For 8 point defects in crystals that contain nickel we calculated the maximum atomic spin moment and density of states near the Fermi level with SCAN in VASP, and the results are in the table below. The structures used here come from an earlier relaxation with PBEsol.

```
crystal,crystal structure,defect,max. spin moment of an atom (μB),DOS within 0.4 eV of the Fermi level (states/eV per atom)
Ti2Ni,antifluorite,"Pt-doped, cell of 24 atoms",0.62,1.2
TiNi4Mo,F-43m,"Mo-on-Ti antisite, cell of 24 atoms",0.74,1.0
ZnNi3,Cu3Au type,25% Cu,0.52,0.9
CoNiCu,I4mm,"Ni-on-Co antisite, cell of 27 atoms",1.96,0.8
MnCo4Ni3,P-4m2,25% Fe,3.44,0.8
Fe5Co2Ni3,P2/m,20% Pt,2.97,0.7
MnNi2Si,Heusler,"Si-on-Ni antisite, cell of 32 atoms",3.64,0.5
Al2CoNi3,P4mm,"Al-on-Ni antisite (site 1 of 3), cell of 24 atoms",1.54,0.5
```

On the whole, the density of states near the Fermi level and the maximum atomic spin moment move in opposite directions: a higher density of states near the Fermi level tends to come with a smaller maximum atomic spin moment. The trend breaks for MnCo4Ni3 with 25% Fe and the Al-on-Ni antisite in Al2CoNi3. MnCo4Ni3 with 25% Fe has a density of states near the Fermi level of 0.8 states/eV per atom and the Al-on-Ni antisite in Al2CoNi3 one of 0.5 states/eV per atom, yet the maximum atomic spin moment is 3.44 μB for MnCo4Ni3 with 25% Fe and 1.54 μB for the Al-on-Ni antisite in Al2CoNi3, so larger for MnCo4Ni3 with 25% Fe. The largest maximum atomic spin moment in the table belongs to the Si-on-Ni antisite in MnNi2Si (3.64 μB), the smallest maximum atomic spin moment to ZnNi3 with 25% Cu (0.52 μB).